The following table gives the elastic constant C44, volume per atom and elastic constant C11 for 17 crystals of space group F-43m. These values come from PET-MAD-S 1.6 calculations carried out in UPET. Mean atomic masses are obtained from the formula and are not results of the calculations. Some of these crystals exist only on paper, and calculations of this kind cannot show whether all of them can be made.

```
crystal      C44 (GPa)  mean atomic mass (u)  volume per atom (Å³)  C11 (GPa)
TiAlIrW           91.2                   113                14.876      239.2
TiAlRuW           84.2                    90                14.850      183.0
LuYCuOs           42.8                   129                19.289      145.6
YMgScOs           25.7                    87                20.381      145.3
SnSiO4            38.5                    35                22.170      137.4
MgZrTlIr          56.5                   128                18.558      134.9
AlCu2Ag           84.6                    65                13.581      129.0
ReTeS             48.1                   115                21.316      122.9
AlAg2Pd           45.7                    87                15.938      114.6
Li2AlRu           64.0                    35                13.307      111.2
KLaCd4            20.5                   105                26.555       70.5
Ta4AlTe4Se4       22.2                   121                25.695       69.8
Ta4InTe4Se4       18.0                   128                26.739       66.2
Li2AlAg           47.6                    37                15.452       62.9
Li2HgSn           31.5                    83                19.454       43.1
CaLiIn2            9.1                    69                23.815       39.6
BaAlCuH6           5.9                    26                11.714       22.2
```

Where the elastic constant C11 is higher, the elastic constant C44 is usually higher too. Compared with Li2AlRu, YMgScOs has a higher elastic constant C11 (145.3 GPa against 111.2 GPa) but a lower elastic constant C44 (25.7 GPa against 64.0 GPa), contrary to the trend. Values of the elastic constant C11 lie between 22.2 GPa, for BaAlCuH6, and 239.2 GPa, for TiAlIrW.